For 15 crystals that contain sulfur, the maximum zone-centre phonon frequency without LO shift and volume per atom were calculated with LDA, using CP2K 2026.2. The values are given in the table below. The mean atomic mass is included for reference. It is obtained from the formula, not from the calculations.

```
crystal   structure  mean atomic mass (u)  max. phonon at Γ, no LO shift (cm⁻¹)  volume per atom (Å³)
SiS2         P3_121                  30.7                                 545.9                 20.19
Zn5Te2S3        R3m                  67.8                                 340.9                 22.00
Ge3Te2S      I4/mmm                  84.2                                 169.4                 23.29
HgPbS2        P-4m2                 118.0                                 257.8                 28.77
BiSbTe2S         Pm                 123.6                                 226.6                 29.85
InTlS3          R3m                  83.1                                 270.4                 21.50
InS           P-6m2                  73.4                                 299.1                 24.97
Pb2SeS         Pmm2                 131.4                                  96.1                 25.80
CdSnSeS         R3m                  85.5                                 195.1                 22.60
HgS          P6_3mc                 116.3                                 294.4                 24.79
As2Te2S         R3m                  87.4                                 233.4                 23.83
SnS2      CdI2 type                  60.9                                 337.7                 21.41
Pb6SeS5       P-3m1                 123.5                                 234.9                 24.89
GeSb2S4       I-4m2                  63.5                                 225.2                 22.09
MgZn2S3        P3m1                  41.9                                 387.1                 19.85
```

SiS2 is found to have the highest maximum zone-centre phonon frequency without LO shift in the table (545.9 cm⁻¹), while Pb2SeS has the lowest (96.1 cm⁻¹). A higher maximum zone-centre phonon frequency without LO shift tends to go with a lower mean atomic mass in this table. An exception is found in HgS and GeSb2S4: HgS has the higher maximum zone-centre phonon frequency without LO shift of the two (294.4 cm⁻¹ against 225.2 cm⁻¹), yet its mean atomic mass is higher than that of GeSb2S4 (116.3 u against 63.5 u). BiSbTe2S and GeSb2S4 have nearly the same maximum zone-centre phonon frequency without LO shift (226.6 cm⁻¹ and 225.2 cm⁻¹), but clearly different values of the mean atomic mass (123.6 u and 63.5 u).

LDA usually gives volumes slightly smaller than measured, and hence densities slightly too high.